This table covers 11 crystals of space group F222. Their lattice parameter a and lattice parameter b come from LDA calculations run in VASP. Of the quantities shown, the mean atomic mass is the one set by the formula alone.

```
crystal	a (Å)	b (Å)	mean atomic mass (u)
ZrNiSi2Ge2	4.973	8.073	58.6
ZrTaSi4	4.909	8.413	64.1
TiNbSi4	4.757	8.211	42.2
TaNiSi2Ge2	4.640	8.033	73.5
ZrWSi4	4.791	8.448	64.6
TiVSi4	4.628	7.999	35.2
TiTaSi4	4.756	8.216	56.9
Zn5Al3	5.399	7.782	51.0
TaNbSi4	4.746	8.343	64.4
HfTaSi4	4.880	8.375	78.6
VNiSi2Ge2	4.487	7.861	51.8
```

Of all entries, Zn5Al3 reaches the largest lattice parameter a (5.399 Å) and VNiSi2Ge2 the smallest (4.487 Å). The lattice parameter b does not follow the lattice parameter a in any clear way here. Replacing one element by the next heavier one in its group does not shift the lattice parameter a steadily: TiVSi4 4.628 Å, TiNbSi4 4.757 Å, TiTaSi4 4.756 Å.